### Calculated lattice parameter a and density of crystals of the Cu3Au type

For 17 crystals of the Cu3Au type, the lattice parameter a and density given below were calculated with PBE using Quantum ESPRESSO.

| crystal | a (Å) | density (g/cm³) |
|---|---|---|
| SrCa3 | 5.653 | 1.9 |
| Sr3Ca | 5.904 | 2.4 |
| Hf3Ti | 4.400 | 11.4 |
| Pd3Rh | 3.917 | 11.7 |
| Pd3Ir | 3.918 | 14.1 |
| PdIr3 | 3.885 | 19.3 |
| NiAu3 | 4.017 | 16.6 |
| Nb3Ga | 4.107 | 8.4 |
| Li3La | 4.778 | 2.4 |
| CaTl3 | 4.881 | 9.3 |
| Ni3Pd | 3.645 | 9.7 |
| AgSb3 | 4.681 | 7.7 |
| ScIr3 | 3.942 | 16.9 |
| Ti3Al | 4.051 | 4.3 |
| NbW3 | 4.078 | 15.8 |
| Nb3Ge | 4.100 | 8.5 |
| LiCd3 | 4.364 | 6.9 |

The lattice parameter a ranges from 3.645 Å for Ni3Pd to 5.904 Å for Sr3Ca. The density broadly runs against the lattice parameter a: crystals whose lattice parameter a is larger mostly have a lower density. Hf3Ti departs from this: its lattice parameter a is larger than that of Ti3Al (4.400 Å against 4.051 Å), yet its density is higher (11.4 g/cm³ against 4.3 g/cm³).